**The mean nearest-neighbour distance and surface energy of films with (001) faces**

For 12 films with (001) faces, we collect here the mean nearest-neighbour distance and surface energy as calculated with PET-MAD-S 1.6+D3(BJ) using UPET.

| crystal | crystal structure | film | mean nearest-neighbour distance (Å) | surface energy (J/m²) |
|---|---|---|---|---|
| KClO4(001) | Pnma | 10.9 Å | 1.668 | 0.24 |
| NaBr(001) | rock salt | 11.8 Å | 2.922 | 0.27 |
| CaS(001) | rock salt | 14.1 Å | 2.817 | 0.66 |
| TiO2(001) | C2/m | 12.7 Å | 1.847 | 0.77 |
| Sr2TiO4(001) | I4/mmm | 12.5 Å | 2.125 | 0.94 |
| SrSi2(001) | P4_332 | 4.9 Å | 2.621 | 0.99 |
| MgNb2S4(001) | Pnnm | 8.4 Å | 2.410 | 1.81 |
| LiAlO2(001) | P4_12_12 | 6.3 Å | 1.732 | 2.01 |
| SnO2(001) | rutile | 8.0 Å | 1.997 | 2.39 |
| RuSi(001) | P2_13 | 4.7 Å | 2.400 | 2.65 |
| TiPtSi(001) | Pnma | 7.3 Å | 2.460 | 2.84 |
| ZrHfO4(001) | P2_1 | 10.5 Å | 2.023 | 3.07 |

The surface energy does not follow the mean nearest-neighbour distance in any clear way across this set.